Using VASP at the PBEsol level, we obtain the net spin moment per atom and volume per atom for 18 crystals of three elements. The table below summarizes them. The column of mean atomic masses follows from the formulas and owes nothing to the calculations.

<table>
<tr><th>crystal</th><th>structure</th><th>net moment per atom (μB)</th><th>volume per atom (Å³)</th><th>mean atomic mass (u)</th></tr>
<tr><td>NaMnF4</td><td>Cmmm</td><td>0.667</td><td>12.842</td><td>25.7</td></tr>
<tr><td>Ti3VN4</td><td>Pm-3m</td><td>0.086</td><td>9.104</td><td>31.3</td></tr>
<tr><td>Cr2NiO4</td><td>spinel</td><td>0.571</td><td>9.906</td><td>32.4</td></tr>
<tr><td>Fe3CoB4</td><td>Pm</td><td>0.409</td><td>7.686</td><td>33.7</td></tr>
<tr><td>MnCoB2</td><td>Pmn2_1</td><td>0.466</td><td>7.805</td><td>33.9</td></tr>
<tr><td>ZnNi2O4</td><td>I4_1/a</td><td>0.284</td><td>9.700</td><td>35.3</td></tr>
<tr><td>Fe2SO</td><td>C2/m</td><td>0.000</td><td>11.396</td><td>39.9</td></tr>
<tr><td>TaCrO4</td><td>Cmmm</td><td>0.500</td><td>10.719</td><td>49.5</td></tr>
<tr><td>Ta2CuO6</td><td>P4_2/mnm</td><td>0.111</td><td>11.348</td><td>57.9</td></tr>
<tr><td>Co2NiCu</td><td>P-6m2</td><td>0.977</td><td>10.636</td><td>60.0</td></tr>
<tr><td>CrBiO3</td><td>P4mm</td><td>0.597</td><td>11.796</td><td>61.8</td></tr>
<tr><td>NiHgF3</td><td>cubic perovskite</td><td>0.408</td><td>12.794</td><td>63.3</td></tr>
<tr><td>CrNiSe2</td><td>P-3m1</td><td>0.571</td><td>15.544</td><td>67.2</td></tr>
<tr><td>Fe5CuSe6</td><td>P-3m1</td><td>0.377</td><td>14.582</td><td>68.0</td></tr>
<tr><td>TiCu2Pd</td><td>P4/mmm</td><td>0.265</td><td>13.408</td><td>70.3</td></tr>
<tr><td>Mn3Zn4Re</td><td>P4/mmm</td><td>1.202</td><td>13.169</td><td>76.6</td></tr>
<tr><td>MnInBr3</td><td>R3m</td><td>1.000</td><td>28.913</td><td>81.9</td></tr>
<tr><td>MnCdTe2</td><td>P3m1</td><td>1.250</td><td>32.298</td><td>105.6</td></tr>
</table>

A higher mean atomic mass tends to go with a larger volume per atom in this table. Co2NiCu and NaMnF4 depart from the trend. With a mean atomic mass of 60.0 u, Co2NiCu exceeds NaMnF4 (25.7 u), yet the volume per atom of Co2NiCu, 10.636 Å³, is smaller than that of NaMnF4, 12.842 Å³. If we separate the 5 crystals that contain manganese from the rest, their mean volume per atom is 19.005 Å³, against 11.432 Å³ for the remainder.